# Table of quasiparticle mass enhancement and Sommerfeld coefficient for crystals of two elements

The table holds calculated quasiparticle mass enhancement and Sommerfeld coefficient. It covers 11 crystals of two elements. The calculations used PBEsol+DMFT in w2dynamics. Structures: relaxed first with r2SCAN, a separate method. DMFT describes the paramagnet at 600 K. The mean atomic mass is not a calculated result. It follows from the formula.

| crystal | mean atomic mass (u) | mass enhancement | Sommerfeld coefficient γ (mJ/(K²·mol of atoms)) |
|---|---|---|---|
| VO2 (I4_1/amd) | 27.6 | 2.413 | 12.34 |
| Mn2Al (I4/mmm) | 45.6 | 1.474 | 2.99 |
| Al5Fe3 (P4/mmm) | 37.8 | 1.392 | 2.00 |
| Al3Co2 (P-3m1) | 39.8 | 1.336 | 2.73 |
| CoSi (P2_13) | 43.5 | 1.283 | 0.49 |
| TaNi3 (P6_3/mmc) | 89.3 | 1.174 | 1.69 |
| TiW (Fd-3m) | 115.9 | 1.164 | 4.32 |
| NiB (Cmcm) | 34.8 | 1.164 | 0.72 |
| NiGe (CsCl type) | 65.7 | 1.164 | 1.29 |
| Pd3Pt (Cu3Au type) | 128.6 | 1.121 | 4.25 |
| Hf2Co (I4/mcm) | 138.6 | 1.117 | 2.83 |

As a rule, the quasiparticle mass enhancement is smaller where the mean atomic mass is higher. The rule is not strict. Compare Mn2Al and NiB. The mean atomic mass of Mn2Al is higher: 45.6 u against 34.8 u. But its quasiparticle mass enhancement is larger: 1.474 against 1.164.